Table of formation energy, volume per atom, maximum zone-centre phonon frequency without LO shift and minimum optical phonon frequency for crystals that contain selenium

Using MACE 0.3.16 with MACE-MPA-0, we calculated the formation energy, volume per atom, maximum zone-centre phonon frequency without LO shift and minimum optical phonon frequency of 10 crystals that contain selenium. The table summarises these values.

| crystal | structure | formation energy (eV/atom) | volume per atom (Å³) | max. phonon at Γ, no LO shift (cm⁻¹) | min. optical phonon at Γ (cm⁻¹) |
|---|---|---|---|---|---|
| SiGeSn2Se8 | Pmmm | -0.047 | 26.008 | 222.01 | -123 |
| GaAgTeSe | Fmmm | -0.199 | 25.120 | 248.47 | -60 |
| TaSbSe5 | Pm | -0.334 | 38.188 | 266.87 | -35 |
| Zn6TeSe5 | R32 | -0.366 | 20.261 | 173.74 | -27 |
| ZnPb2Se3 | I4/mmm | -0.463 | 28.541 | 235.66 | -112 |
| HfPtSe2S2 | Imm2 | -0.804 | 22.944 | 326.85 | 38 |
| Mg6CdTe5Se2 | R3m | -0.922 | 32.547 | 283.46 | 18 |
| La2AlGaSe6 | P4/mmm | -1.002 | 24.163 | 306.04 | -89 |
| Mg4Se3S | R3m | -1.293 | 26.166 | 361.77 | 44 |
| Na2CdSe2O6 | R-3m | -1.331 | 15.507 | 781.81 | -130 |

For the formation energy, the two extremes are SiGeSn2Se8, at -0.047 eV/atom, and Na2CdSe2O6, at -1.331 eV/atom. There is a general tendency for the maximum zone-centre phonon frequency without LO shift to be lower in crystals whose formation energy is higher. Not every pair follows this. Although GaAgTeSe has a higher formation energy than Zn6TeSe5 (-0.199 eV/atom against -0.366 eV/atom), its maximum zone-centre phonon frequency without LO shift is higher (248.47 cm⁻¹ against 173.74 cm⁻¹). When reading the phonon table, keep in mind that a negative frequency is the usual way of writing an imaginary one. An imaginary frequency indicates that the structure, in this form, is not stable.